Let us work through a set of 15 crystals that contain zirconium. Their formation energy and minimum direct gap were calculated with GPAW at the PBE level and are listed below. The mean atomic mass listed here follows from the formula and does not depend on the calculations.

| crystal | structure | formation energy (eV/atom) | mean atomic mass (u) | minimum direct gap (eV) |
|---|---|---|---|---|
| ZrHfTi2Se8 | Pm | -1.109 | 83 | 0.3 |
| ZrSeS | I2_12_12_1 | -1.170 | 67 | 1.9 |
| ZrTiPb2O6 | R3m | -2.375 | 65 | 2.8 |
| ZrHf3O8 | Pmm2 | -3.414 | 63 | 4.5 |
| Zr3HfS8 | Pmm2 | -1.348 | 59 | 1.0 |
| SrZrTiPbO6 | I-4 | -2.782 | 53 | 2.6 |
| Ba7CaZr8O24 | Pm-3m | -3.268 | 53 | 3.2 |
| Y2ZrS2N2 | P-6m2 | -1.475 | 52 | 0.9 |
| ZrHfGeSnO8 | I-4 | -2.505 | 49 | 3.4 |
| CaZrTiPbO6 | F-43m | -2.720 | 48 | 2.5 |
| KLaZr2O6 | Fm-3m | -3.101 | 46 | 2.5 |
| BaCaZr2O6 | Pmm2 | -3.239 | 46 | 3.6 |
| Zr2HfTiO8 | I-4 | -3.312 | 45 | 3.5 |
| SrZrFe2O6 | R32 | -2.093 | 39 | 1.0 |
| Zr3Si3N8 | Pm | -1.059 | 34 | 1.9 |

If we sort by minimum direct gap, ZrHf3O8 comes out on top with 4.5 eV and ZrHfTi2Se8 ends up last with 0.3 eV. Now compare formation energy with minimum direct gap. On the whole, the crystals with a higher formation energy are the ones whose minimum direct gap is smaller.

An exception appears with Zr3Si3N8 and Y2ZrS2N2. Although Zr3Si3N8 has the higher formation energy (-1.059 eV/atom against -1.475 eV/atom), its minimum direct gap of 1.9 eV is larger than the 0.9 eV of Y2ZrS2N2. The mean minimum direct gap is 3.0 eV for the 10 crystals that contain oxygen and 1.2 eV for those that do not.